## Substitution energy, gap between filled and empty levels and distance to the site's neighbours across ruthenium-doped crystals

Let's start with the table. It has 9 ruthenium-doped crystals, and the substitution energy, gap between filled and empty levels and distance to the site's neighbours for each come from calculations with r2SCAN+rVV10 in the unnamed plane-wave code.

```
crystal,crystal structure,defect,substitution energy (eV),gap between filled and empty levels (eV),mean distance to neighbours (Å)
HfSiO4,I4_1/amd,"Ru-doped, cell of 48 atoms",11.028,1.39,2.208
LaNbO4,I4_1/a,"Ru-doped, cell of 48 atoms",8.081,0.40,1.831
Ta2O5,Cmmm,"Ru-doped, cell of 28 atoms",8.053,0.91,1.941
ZnS,P6_3mc,"Ru-doped, cell of 32 atoms",3.429,0.00,2.338
PbSe,rock salt,"Ru-doped, cell of 54 atoms",2.977,0.17,2.623
Cu2ZnSnS4,I-42m,"Ru-doped, cell of 40 atoms",2.841,0.00,2.251
InP,zinc blende,"Ru-doped, cell of 32 atoms",1.885,0.00,2.275
Zr2AuIrSn2,R3m,"Ru-doped, cell of 24 atoms",1.506,0.00,2.713
LiLa2FeO6,R-3,"Ru-doped, cell of 40 atoms",0.929,0.82,1.932
```

There's a tendency here in the other direction. Where the distance to the site's neighbours is larger, the gap between filled and empty levels is usually smaller. If you compare Ru-doped HfSiO4 with Ru-doped LaNbO4, it goes against the trend. Ru-doped HfSiO4 has the larger distance to the site's neighbours (2.208 Å against 1.831 Å), and still its gap between filled and empty levels (1.39 eV) is larger than that of Ru-doped LaNbO4 (0.40 eV). Take the 4 crystals that contain oxygen. Their mean gap between filled and empty levels is 0.88 eV. For the remaining crystals it's 0.03 eV. The energies below are for neutral defects, with atoms exchanged with the pure elements.